Below are the maximum atomic spin moment, gap between filled and empty levels and maximum shift of a host atom of 10 fluorine interstitials. None of these numbers are measured. They come from PBE calculations done in GPAW 26.7.0.

\begin{tabular}{lrrrrr}
\hline
crystal & crystal structure & defect & max. spin moment of an atom (μB) & gap between filled and empty levels (eV) & max. shift of a host atom (Å) \\
\hline
KInS2 & R-3m & F interstitial, cell of 29 atoms & 0.056 & 0.00 & 0.4 \\
AlInO3 & P6\_3/mmc & F interstitial, cell of 31 atoms & 0.175 & 0.00 & 1.4 \\
Ba2ZrSnO6 & P4/mmm & F interstitial, cell of 31 atoms & 0.327 & 1.27 & 1.7 \\
AlGaCu2S4 & P-3m1 & F interstitial, cell of 33 atoms & 0.183 & 0.00 & 0.2 \\
SiGeO4 & C222\_1 & F interstitial, cell of 25 atoms & 0.339 & 0.41 & 0.5 \\
CdF2 & fluorite & F interstitial, cell of 25 atoms & 0.328 & 0.00 & 0.1 \\
Ge3N4 & I-43d & F interstitial, cell of 29 atoms & 0.049 & 0.00 & 0.3 \\
GeC3 & P-4m2 & F interstitial, cell of 33 atoms & 0.189 & 0.02 & 1.8 \\
GeSnO4 & Cmmm & F interstitial, cell of 25 atoms & 0.429 & 1.03 & 0.9 \\
K2TiF6 & P-3m1 & F interstitial, cell of 28 atoms & 0.291 & 0.86 & 0.7 \\
\hline
\end{tabular}

The gap between filled and empty levels and the maximum atomic spin moment broadly move together here. A larger gap between filled and empty levels usually means a larger maximum atomic spin moment, though not in every case. The F interstitial in GeC3 goes against this. Its gap between filled and empty levels is larger than that of the F interstitial in CdF2 (0.02 eV against 0.00 eV), yet its maximum atomic spin moment is smaller (0.189 μB against 0.328 μB). Of all the entries, the F interstitial in GeSnO4 comes out with the largest maximum atomic spin moment (0.429 μB) and the F interstitial in Ge3N4 with the smallest (0.049 μB). Among the crystals, 4 contain oxygen. Their average maximum atomic spin moment is 0.318 μB, against 0.183 μB for the rest of the table.